# Status of the density and mean nearest-neighbour distance calculations for crystals of space group P3m1

In this round I calculated density and mean nearest-neighbour distance for 11 crystals of space group P3m1 using SevenNet with SevenNet-l3i5, and I list the values here. I list the mean atomic mass for reference. It comes from the chemical formula, not from the calculations.

| crystal | density (g/cm³) | mean atomic mass (u) | mean nearest-neighbour distance (Å) |
|---|---|---|---|
| MgZn3Se4 | 4.54 | 67.0 | 2.50 |
| TiTaNbC3 | 9.01 | 59.6 | 2.21 |
| ZrSi3C4 | 3.87 | 27.9 | 1.93 |
| FeNiCu | 9.00 | 59.4 | 2.44 |
| ZnSnN2 | 6.24 | 53.0 | 2.07 |
| NbWCN | 11.54 | 75.7 | 2.20 |
| Si7Ge4SnC4 | 4.20 | 40.9 | 2.07 |
| LuScAl2O6 | 5.15 | 37.0 | 1.91 |
| ZrHf3V2Re6 | 14.82 | 153.8 | 2.72 |
| Ni3PtSiPb | 11.42 | 101.1 | 2.42 |
| InNi2Au2Pd2Ge | 11.68 | 114.0 | 2.61 |

Of the crystals in the table, ZrHf3V2Re6 has the highest density (14.82 g/cm³) and ZrSi3C4 the lowest density (3.87 g/cm³). On the whole, a higher mean atomic mass is mostly found in the crystals whose density is higher. The trend does not hold for FeNiCu and MgZn3Se4. Although the density of FeNiCu is higher (9.00 g/cm³ compared with 4.54 g/cm³), its mean atomic mass of 59.4 u is lower than the 67.0 u of MgZn3Se4. MgZn3Se4 is less dense than FeNiCu even though its atoms are heavier. The reason is that they take up more room: the volume per atom is 24.5 Å³ against 10.9 Å³. Since density is the mean atomic mass divided by the volume per atom, this accounts for the difference. The mean density differs between the two groups, at 10.70 g/cm³ for the 3 crystals that contain nickel and 7.42 g/cm³ for all others.